### Minimum optical phonon frequency, maximum zone-centre phonon frequency without LO shift and volume per atom across crystals of four elements

This page collects the calculated minimum optical phonon frequency, maximum zone-centre phonon frequency without LO shift and volume per atom of 11 crystals of four elements, obtained with PBEsol in VASP.

| crystal | min. optical phonon at Γ (cm⁻¹) | max. phonon at Γ, no LO shift (cm⁻¹) | volume per atom (Å³) |
|---|---|---|---|
| SrLi3GaTe4 (P-43m) | 40.77 | 368.8 | 30.7 |
| Zn3Be2Se2S3 (R3m) | 47.95 | 557.6 | 18.4 |
| YAlAsP (Pmm2) | 64.42 | 354.1 | 26.3 |
| AlBAsN (R3m) | 151.20 | 862.7 | 12.4 |
| Pb5Te2SeS2 (I4mm) | −49.04 | 214.3 | 29.8 |
| BaMgC2O6 (R-3m) | −81.05 | 1455.9 | 12.0 |
| SrBiAsO6 (P312) | 107.18 | 643.4 | 14.3 |
| AlGaInAs3 (Cm) | 60.45 | 347.4 | 24.5 |
| HfTi2GeO8 (Pmm2) | 38.05 | 750.8 | 11.8 |
| Cd3HgTe2S2 (P3m1) | 18.36 | 273.7 | 29.5 |
| BaTiCO (P3m1) | 107.97 | 635.6 | 18.1 |

Of all entries, SrLi3GaTe4 has the largest volume per atom (30.7 Å³) and HfTi2GeO8 the smallest volume per atom (11.8 Å³). Crystals with a higher maximum zone-centre phonon frequency without LO shift mostly have a smaller volume per atom. One exception is SrLi3GaTe4 compared with AlGaInAs3: a higher maximum zone-centre phonon frequency without LO shift (368.8 cm⁻¹ against 347.4 cm⁻¹), but a larger volume per atom (30.7 Å³ against 24.5 Å³). Mean volume per atom: 30.0 Å³ for the 3 crystals that contain tellurium, 17.2 Å³ for the others. In this table a negative frequency denotes an imaginary mode. Its presence means the structure is unstable as given.